Below are 16 point defects in crystals that contain indium with their outward shift of the neighbours and defect formation energy, all calculated with PBEsol using VASP.

```
crystal       crystal structure                                                                                              defect  mean outward shift of neighbours (Å)  defect formation energy (eV)
Al2Ga3InP3N3               P31m                                                                 Ga-on-Al antisite, cell of 36 atoms                                  0.05                          1.30
InAlSb2                   P-4m2                                                                 Al-on-Sb antisite, cell of 32 atoms                                 −0.12                          2.08
AlGaInP3                     Cm  P vacancy (next to 1 Al, 2 Ga and 1 In), +1.6% biaxial strain in the (100) plane, cell of 35 atoms                                 −0.14                          3.23
Sc2AlIn3N6                   Pm                                           N vacancy (next to 1 Al, 3 In and 2 Sc), cell of 23 atoms                                  0.01                          2.59
Sc3AlIn2N6                   Cm                                           N vacancy (next to 2 Al, 1 In and 3 Sc), cell of 35 atoms                                  0.04                          2.96
AlIn5N6                      R3                                                          In vacancy (site 1 of 3), cell of 23 atoms                                  0.30                          6.30
GaIn3Sb3As                 Pmm2                                                                        Ga vacancy, cell of 31 atoms                                 −0.20                          2.21
In3Au2Sn                    R3m                                                                 Au-on-Sn antisite, cell of 24 atoms                                  0.04                          0.36
AlGaIn2O6                    Cm                                                   Al-on-In antisite (7-fold site), cell of 30 atoms                                 −0.11                         −3.27
AlInB4N6                     Cm                                                           B vacancy (site 4 of 4), cell of 35 atoms                                  0.26                          6.89
In2SbP                     P3m1                                           P-on-In antisite (next to 1 P and 3 Sb), cell of 36 atoms                                 −0.12                          1.44
InCuSn2P4                   I-4                                                          Sn vacancy (site 1 of 2), cell of 31 atoms                                 −0.28                          3.56
AlGa2InAs4                   Pm                                                                        Al vacancy, cell of 31 atoms                                 −0.29                          3.27
Ga3InB2P6                  P3m1                                                           P vacancy (site 5 of 6), cell of 35 atoms                                  0.32                          2.78
Ga5InAs4P2                   Pm                                                          As vacancy (site 1 of 4), cell of 23 atoms                                 −0.18                          2.53
Sc3In2N5                   R-3m                                                          Sc vacancy (site 1 of 2), cell of 29 atoms                                  0.14                          9.14
```

Here the outward shift of the neighbours does not follow the defect formation energy in any clear pattern.